### Mean nearest-neighbour distance and minimum direct gap for a set of single layers

All mean nearest-neighbour distance and minimum direct gap values in the following table come from rSCAN calculations in GPAW 26.7.0. The table covers 9 single layers.

| crystal | mean nearest-neighbour distance (Å) | minimum direct gap (eV) |
|---|---|---|
| HfTeSe | 2.745 | 0.995 |
| ZrSeS | 2.607 | 1.575 |
| PbSe | 2.785 | 1.647 |
| PtSeS | 2.442 | 1.846 |
| HfSeO | 2.309 | 2.051 |
| GaS | 2.341 | 3.114 |
| AlN | 1.794 | 4.122 |
| MgI2 | 2.937 | 4.693 |
| ZnCdCl4 | 2.499 | 4.809 |

Minimum direct gap does not follow mean nearest-neighbour distance here in any way I can make out. The 5 crystals that contain selenium have a mean minimum direct gap of 1.623 eV. For the others the mean is 4.184 eV.